# Table of mean nearest-neighbour distance and surface energy for films with (11-20) faces that contain titanium

Calculations with PBE in VASP gave mean nearest-neighbour distance and surface energy for 11 films with (11-20) faces that contain titanium. The table collects the results.

```
crystal,crystal structure,film,mean nearest-neighbour distance (Å),surface energy (J/m²)
HfTiC2(11-20),R-3m,8.0 Å,2.1547,3.473
Ti2CN(11-20),R-3m,7.6 Å,2.0610,3.090
HfTiN2(11-20),P-6m2,7.6 Å,2.0796,2.547
TiMoN2(11-20),P-6m2,5.8 Å,2.0168,2.054
Ti(11-20),hcp,8.8 Å,2.7618,1.879
HfTiSi2C4(11-20),P3m1,4.9 Å,1.8959,1.739
TiMoCS(11-20),P-6m2,8.0 Å,2.1536,1.625
TiAl(11-20),WC type,10.1 Å,2.7511,1.465
TiNiSi4(11-20),R-3m,3.7 Å,2.3209,1.407
TiZnO3(11-20),R3c,10.3 Å,1.8842,0.998
TiMnSb2(11-20),P-3m1,4.0 Å,2.7130,0.719
```

At 2.7618 Å, Ti(11-20) has the largest mean nearest-neighbour distance in the table. At the other end stands TiZnO3(11-20), with 1.8842 Å. No clear link between the mean nearest-neighbour distance and the surface energy appears in these data. The crystals HfTiC2(11-20) and TiMoCS(11-20) have nearly the same mean nearest-neighbour distance, 2.1547 Å and 2.1536 Å. Their surface energy differs clearly, with 3.473 J/m² for HfTiC2(11-20) and 1.625 J/m² for TiMoCS(11-20).